## Degree of spin polarisation near the Fermi level and mean nearest-neighbour distance for a set of crystals that contain selenium

This entry records calculated degree of spin polarisation near the Fermi level and mean nearest-neighbour distance for 20 crystals that contain selenium. All values were obtained with PBE+D3(BJ) as implemented in GPAW 26.7.0.

| crystal | structure | degree of spin polarisation (%) | mean nearest-neighbour distance (Å) |
|---|---|---|---|
| VSnSe4 | P-3m1 | 70.0 | 2.6121 |
| VTeSe | P-6m2 | 29.7 | 2.5832 |
| HfVSe4 | C2/m | 70.8 | 2.5541 |
| VBiSe4 | Cm | 9.1 | 2.5502 |
| NbVSe4 | P-6m2 | 17.5 | 2.5409 |
| ReMoSe4 | P-6m2 | 4.8 | 2.5245 |
| VPSe4 | P-6m2 | 17.9 | 2.5175 |
| VPtSe4 | P-3m1 | 76.9 | 2.5141 |
| V2TeSe3 | P3m1 | 1.2 | 2.5093 |
| NbReSe3S | P3m1 | 7.5 | 2.5075 |
| VSnSe3S | Pm | 52.5 | 2.4910 |
| TaReSe2S2 | P-6m2 | 20.9 | 2.4906 |
| VSe2 | P6_3/mmc | 33.0 | 2.4809 |
| V2TeSe2S | P3m1 | 46.1 | 2.4709 |
| TiReSe2S2 | P-6m2 | 51.2 | 2.4663 |
| ZrVSe2S2 | Pm | 74.3 | 2.4585 |
| NbVSe2S2 | P3m1 | 18.5 | 2.4513 |
| TiVSe3S | Pm | 42.8 | 2.4340 |
| VReSe2S2 | P-6m2 | 11.3 | 2.4333 |
| VReSe2S2 | P3m1 | 11.9 | 2.4205 |

The degree of spin polarisation near the Fermi level and the mean nearest-neighbour distance do not appear to be related in any clear way here. The mean degree of spin polarisation near the Fermi level is 14.5 % among the 3 crystals that contain niobium and 36.7 % among those that do not.